Computed degree of spin polarisation near the Fermi level, density of states near the Fermi level and maximum atomic spin moment for crystals of space group R3m

The following table contains calculated degree of spin polarisation near the Fermi level, density of states near the Fermi level and maximum atomic spin moment for 11 crystals of space group R3m. The calculations were done with r2SCAN in the unnamed code. I took the geometries from a prior relaxation with PBE. The mean atomic mass in the table is not a result of the calculations but follows directly from the chemical formula.

| crystal | degree of spin polarisation (%) | DOS within 0.2 eV of the Fermi level (states/eV per atom) | mean atomic mass (u) | max. spin moment of an atom (μB) |
|---|---|---|---|---|
| VBiO3 | 100.00 | 0.43 | 61.58 | 1.505 |
| RuBiO3 | 98.72 | 0.32 | 71.61 | 0.610 |
| Fe2Co3Pt3 | 59.31 | 0.80 | 109.22 | 3.121 |
| Ti4CrFe2Ir | 67.54 | 0.54 | 68.42 | 1.066 |
| Ni2Pd2Pt3 | 14.63 | 0.81 | 130.78 | 1.103 |
| Co3Ni2Pd2 | 67.18 | 0.92 | 72.43 | 2.077 |
| GaInCuO4 | 94.15 | 0.15 | 44.58 | 0.690 |
| GaInFeO4 | 88.39 | 0.26 | 43.48 | 3.482 |
| Co3Cu2Pt3 | 47.40 | 0.66 | 111.14 | 2.161 |
| MnGaInO4 | 75.33 | 0.06 | 43.35 | 4.008 |
| Co3Ni2Pt3 | 63.43 | 0.88 | 109.93 | 2.156 |

In this set, the degree of spin polarisation near the Fermi level is highest for VBiO3 and lowest for Ni2Pd2Pt3. Crystals with a higher degree of spin polarisation near the Fermi level tend to have a lower mean atomic mass, although the trend is not without exceptions. The tendency does not hold for VBiO3 and MnGaInO4. The degree of spin polarisation near the Fermi level of VBiO3 is higher (100.00 %, against 75.33 % for MnGaInO4). Its mean atomic mass is higher (61.58 u, against 43.35 u). Averaged over the 4 crystals that contain platinum, the degree of spin polarisation near the Fermi level is 46.19 %. For the remaining crystals, the mean is 84.47 %.